**Calculated density, effective hole mass and band gap for crystals of space group Cm that contain oxygen**

This entry records density, effective hole mass and band gap for 15 crystals of space group Cm that contain oxygen. None of the values are measured: each comes from an LDA calculation in SIESTA 5.4.2.

| crystal | density (g/cm³) | hole mass (mₑ) | band gap (eV) |
|---|---|---|---|
| Sc2TaNbO8 | 5.1 | 6.91 | 3.2 |
| AlGaO3 | 4.9 | 3.48 | 3.4 |
| TaNbAl2O8 | 5.5 | 2.66 | 3.6 |
| In2SiSnO7 | 5.7 | 2.39 | 2.0 |
| Mg3ZnO4 | 3.8 | 2.07 | 2.3 |
| In2SiGeO7 | 5.5 | 2.02 | 2.4 |
| Rb3TaNb2O9 | 6.6 | 1.76 | 1.8 |
| Sc2InBiO6 | 6.9 | 1.63 | 2.1 |
| MgGeO2 | 4.7 | 1.59 | 1.1 |
| ZrSi2SnSO7 | 4.6 | 1.22 | 1.5 |
| TaNb3N4O4 | 6.1 | 1.09 | 1.7 |
| CdSn5O6 | 6.7 | 1.06 | 0.4 |
| Si2Sn2SO7 | 4.9 | 0.86 | 0.5 |
| MgZnO2 | 4.4 | 0.84 | 2.1 |
| MgZn6CdO8 | 5.7 | 0.61 | 1.0 |

Where the band gap is larger, the effective hole mass is mostly larger as well, though not in every case. It does not hold for MgZnO2 against MgGeO2: band gap 2.1 eV against 1.1 eV, but effective hole mass 0.84 mₑ against 1.59 mₑ, so the effective hole mass of MgZnO2 is smaller.